The table lists surface energy and mean nearest-neighbour distance for 9 films with (001) faces. All values were calculated with PET-MAD-S 1.6 in UPET 0.3.1.

```
crystal	crystal structure	film	surface energy (J/m²)	mean nearest-neighbour distance (Å)
CoSi(001)	P2_13	4.4 Å	2.15	2.279
WSiGe(001)	Cmcm	7.0 Å	1.76	2.554
Ag2Pd(001)	Immm	13.0 Å	1.18	2.799
FeTe2(001)	Pnnm	5.8 Å	1.06	2.395
YVO4(001)	I4_1/a	8.5 Å	0.83	1.812
CaZnF4(001)	I4_1/a	8.4 Å	0.62	1.974
CaWO4(001)	I4_1/a	11.5 Å	0.57	1.884
BaO2(001)	I4/mmm	6.9 Å	0.34	1.868
ThS2(001)	Pnma	4.3 Å	0.31	2.803
```

The mean nearest-neighbour distance varies without clear relation to the surface energy. The mean surface energy is 0.58 J/m² for the 3 crystals that contain oxygen. It is 1.18 J/m² for the rest.